Net spin moment per atom and density of states near the Fermi level in films with (110) faces

For 12 films with (110) faces, net spin moment per atom and density of states near the Fermi level were calculated with LDA, using CP2K 2026.2. The table gives the results. Structures come from an earlier relaxation with PBEsol.

| crystal | crystal structure | film | net moment per atom (μB) | DOS within 0.2 eV of the Fermi level (states/eV per atom) |
|---|---|---|---|---|
| MnFe(110) | CsCl type | 3.9 Å | 2.809 | 1.72 |
| FeCo(110) | CsCl type | 4.0 Å | 2.270 | 0.80 |
| GaFe3(110) | Fm-3m | 4.0 Å | 1.906 | 1.02 |
| Mn2ZnAl(110) | P4/mmm | 7.7 Å | 1.448 | 0.86 |
| Mn2CdSi(110) | P4/mmm | 5.8 Å | 1.424 | 0.86 |
| MnCo2Si(110) | Heusler | 3.9 Å | 1.149 | 0.90 |
| MnAlCo2(110) | Heusler | 4.0 Å | 1.081 | 1.42 |
| Mn5Al3Co10Sn2(110) | – | 10 Å, Sn at the surface | 1.030 | 0.86 |
| MnAl2Cu(110) | P4/mmm | 7.9 Å | 0.682 | 0.58 |
| CoCu3(110) | P4/mmm | 3.5 Å | 0.468 | 0.68 |
| TiCo2Sn(110) | Heusler | 4.2 Å | 0.000 | 1.04 |
| VCo2Sn(110) | Heusler | 4.2 Å | 0.000 | 1.33 |

Averaged over the 3 crystals that contain iron, the net spin moment per atom comes to 2.328 μB. Over the others it comes to 0.809 μB. In this table, net spin moment per atom and density of states near the Fermi level show no clear relation.